Calculation of band gap and effective electron mass for crystals of space group R3m

The table lists the band gap and effective electron mass of 15 crystals of space group R3m, as calculated with PBE in VASP.

| crystal | band gap (eV) | electron mass (mₑ) |
|---|---|---|
| Ti2AlNi2P | 0.3 | 0.88 |
| LiSbTe2 | 0.4 | 0.36 |
| ZnSiN2 | 0.6 | 0.20 |
| Zr2NiPtSn2 | 0.7 | 0.85 |
| Zn5Pb2SeS6 | 0.7 | 0.97 |
| Cd3PbTe4 | 0.9 | 0.16 |
| Zn3Ga2O6 | 0.9 | 0.17 |
| Mg2Zn5CdTe8 | 0.9 | 0.09 |
| Cu3AgSO | 1.1 | 0.71 |
| Mg2Zn5O7 | 1.1 | 0.20 |
| MgZn3SeS3 | 1.6 | 0.17 |
| Mg3PbS4 | 1.6 | 0.81 |
| Li2ZrAlBO6 | 3.1 | 0.57 |
| KNaLi2I2Cl2 | 3.4 | 0.40 |
| MgAl2O4 | 4.4 | 0.37 |

Of all entries, Zn5Pb2SeS6 has the largest effective electron mass, at 0.97 mₑ, while Mg2Zn5CdTe8 has the smallest, at 0.09 mₑ. The effective electron mass does not follow the band gap in any clear way here. Averaged over the 3 crystals that contain tellurium, the effective electron mass is 0.20 mₑ, while the remaining crystals average 0.53 mₑ. Calculated with PBE, band gaps usually come out smaller than measured ones.